This table gives calculated values of the mean nearest-neighbour distance, density of states near the Fermi level and work function for 12 films that contain magnesium. All calculations were carried out with PBEsol in GPAW.

```
crystal            crystal structure                     film  mean nearest-neighbour distance (Å)  DOS within 0.2 eV of the Fermi level (states/eV per atom)  work function (eV)
MgCu2O3(010)                    Pmmn                   14.0 Å                                 1.96                                                       0.52               5.551
MgCr4Al(110)                       –   8 Å, Mg at the surface                                 2.32                                                       1.16               4.258
MgAl2Cu(001)                       –   7 Å, Al at the surface                                 2.48                                                       0.47               3.934
MgNi(110)                  CsCl type                    8.5 Å                                 2.56                                                       0.50               3.881
MgScAg2(110)                       –  10 Å, Mg at the surface                                 2.86                                                       0.59               3.875
MgPb(100)                          –  11 Å, Mg at the surface                                 3.13                                                       0.47               3.817
MgZn2(001)                      C2/c                    9.7 Å                                 2.72                                                       0.28               3.784
Na2MgAlSi2(100)                    –   8 Å, Mg at the surface                                 2.71                                                       0.54               3.705
BaMg2Pb2(100)                 P4/nmm                    7.4 Å                                 3.05                                                       0.60               3.632
Ba5Mg3Ag2Ge5(100)                  –  12 Å, Ag at the surface                                 2.90                                                       0.60               2.897
Li2Mg3Au(10-10)                P-3m1                    4.0 Å                                 2.79                                                       0.47               2.796
Ba2Mg(101)                    I4/mcm                   11.2 Å                                 3.55                                                       1.56               2.480
```

At the top of the range for mean nearest-neighbour distance is Ba2Mg(101), with 3.55 Å. At the bottom is MgCu2O3(010), with 1.96 Å. As the work function becomes larger, the mean nearest-neighbour distance mostly becomes smaller, with some exceptions. MgPb(100) and Li2Mg3Au(10-10) go against this tendency. The work function is larger for MgPb(100) (3.817 eV) than for Li2Mg3Au(10-10) (2.796 eV), whereas the mean nearest-neighbour distance of MgPb(100), 3.13 Å, is larger than that of Li2Mg3Au(10-10), 2.79 Å. MgScAg2(110) and Na2MgAlSi2(100) also go against the trend. The work function of MgScAg2(110) is larger than that of Na2MgAlSi2(100) (3.875 eV and 3.705 eV respectively), but the mean nearest-neighbour distance of MgScAg2(110), at 2.86 Å, is larger than the 2.71 Å found for Na2MgAlSi2(100).